For 13 crystals that contain carbon we calculated the volume per atom and density of states near the Fermi level with r2SCAN, using VASP 6.6.1, and the results are collected in the table below. The mean atomic mass listed in the table is taken from the formula rather than from the calculations.

| crystal | volume per atom (Å³) | mean atomic mass (u) | DOS within 0.2 eV of the Fermi level (states/eV per atom) |
|---|---|---|---|
| Ta3AlC (Pm-3m) | 15.6 | 116.4 | 1.274 |
| V2SiC (R-3m) | 11.4 | 35.5 | 0.946 |
| TaC (P-62m) | 12.2 | 96.5 | 0.556 |
| TiMoCN (P4mm) | 10.0 | 42.5 | 0.544 |
| Nb2CN (P4/nmm) | 11.0 | 53.0 | 0.402 |
| W4MoAs4C (P3m1) | 14.9 | 114.3 | 0.395 |
| W2MoSi3C3 (I4mm) | 11.5 | 64.9 | 0.368 |
| Si7C (C2/m) | 18.6 | 26.1 | 0.365 |
| TaWMo2C4 (P3m1) | 10.7 | 75.6 | 0.327 |
| Hf3TiCN3 (P4mm) | 11.3 | 79.7 | 0.309 |
| HfTa3C4 (C2/m) | 11.4 | 96.2 | 0.274 |
| Ge2C (P3m1) | 15.1 | 52.4 | 0.141 |
| Si4GeC3 (Pmm2) | 12.4 | 27.6 | 0.091 |

We see no clear connection between the density of states near the Fermi level and the volume per atom among these crystals. For the 3 crystals that contain nitrogen, the mean volume per atom comes to 10.8 Å³, and for the rest it comes to 13.4 Å³. A similar density of states near the Fermi level, 0.368 states/eV per atom for W2MoSi3C3 and 0.365 states/eV per atom for Si7C, does not mean a similar volume per atom here: the values are 11.5 Å³ and 18.6 Å³. Si7C stands out with the largest volume per atom, 18.6 Å³, whereas the smallest value, 10.0 Å³, is found for TiMoCN.